For this exercise I calculated the volume per atom and minimum direct gap of 15 crystals of 5 elements with PBE, running the unnamed code, and collected the results in the table below.

| crystal | structure | volume per atom (Å³) | minimum direct gap (eV) |
|---|---|---|---|
| AlInHgSe2S2 | C2 | 26.72 | 1.28 |
| Mg2Zn3SnSe3S3 | P31m | 24.73 | 1.19 |
| Ge4Sn2TeSeS4 | Amm2 | 24.12 | 0.68 |
| WPb3BrClO5 | Cmcm | 19.85 | 2.67 |
| BaSr2MgSn2O8 | P-3m1 | 15.87 | 2.22 |
| Ba4ZrHfPb2O12 | P4/mmm | 15.61 | 0.29 |
| BaSrHfPbO6 | Pmm2 | 15.28 | 1.60 |
| Ba4ZrHfTi2O12 | Amm2 | 14.20 | 2.42 |
| KLaZrTiO6 | P2/m | 13.27 | 2.47 |
| LiGaInCuO4 | P3m1 | 12.67 | 0.70 |
| Y2Sc2AlIn3N8 | P2 | 12.64 | 1.10 |
| Ba2NaLaTi4O12 | P4/mmm | 12.44 | 1.82 |
| ScAl2InCd2O8 | Pm | 12.40 | 1.66 |
| BaSrCa2Ti4O12 | I4/mmm | 12.15 | 1.88 |
| HfTiGaCuO6 | R3 | 11.04 | 1.06 |

In this table, minimum direct gap and volume per atom are not related in any clear way. If I take only the 3 crystals that contain selenium, the mean volume per atom is 25.19 Å³. Without them it is 13.95 Å³. The largest volume per atom in the table belongs to AlInHgSe2S2 (26.72 Å³), the smallest to HfTiGaCuO6 (11.04 Å³).